### Maximum gap near the Fermi level, maximum shift of a host atom, defect formation energy and outward shift of the neighbours of point defects in crystals that contain germanium

Below are r2SCAN values of maximum gap near the Fermi level, maximum shift of a host atom, defect formation energy and outward shift of the neighbours for 9 point defects in crystals that contain germanium, obtained with VASP 6.6.1.

```
crystal,crystal structure,defect,max. gap near the Fermi level (eV),max. shift of a host atom (Å),defect formation energy (eV),mean outward shift of neighbours (Å)
Mg2GeO4,spinel,"Mg vacancy, cell of 27 atoms",3.36,0.162,9.5,0.1
GeSnTeSe,R3m,"Te-on-Se antisite, cell of 28 atoms",0.56,0.129,0.4,0.1
Si14GeSn,P-42m,"Ge-on-Si antisite (site 3 of 5), cell of 32 atoms",0.51,0.034,0.0,0.0
SiGeO4,P2_1/c,"O vacancy (next to 1 Ge and 2 Si), cell of 35 atoms",3.41,0.301,5.8,0.0
Zr2SiGeO8,I-4,"Ge-on-Zr antisite (site 2 of 2), cell of 24 atoms",2.72,0.245,8.2,0.0
HfGe2SnO8,Cmm2,"O vacancy (site 4 of 4), cell of 23 atoms",1.75,0.424,4.6,0.0
Zn4Si3GeN8,P1,"N vacancy (site 2 of 8), cell of 31 atoms",1.73,0.170,4.4,-0.1
GeSn3O8,Pmmm,"O vacancy (site 3 of 4), cell of 23 atoms",1.17,0.306,4.6,-0.1
Ge2SiN4,I-42d,"N vacancy, cell of 27 atoms",0.97,0.198,3.7,-0.1
```

A higher defect formation energy tends to go with a larger maximum gap near the Fermi level. Counter to this, the maximum gap near the Fermi level of the Mg vacancy in Mg2GeO4 (3.36 eV) is smaller than that of the O vacancy in SiGeO4 (3.41 eV), although the Mg vacancy in Mg2GeO4 has the higher defect formation energy (9.5 eV against 5.8 eV). The maximum gap near the Fermi level is largest for the O vacancy in SiGeO4, at 3.41 eV, and smallest for the Ge-on-Si antisite in Si14GeSn, at 0.51 eV.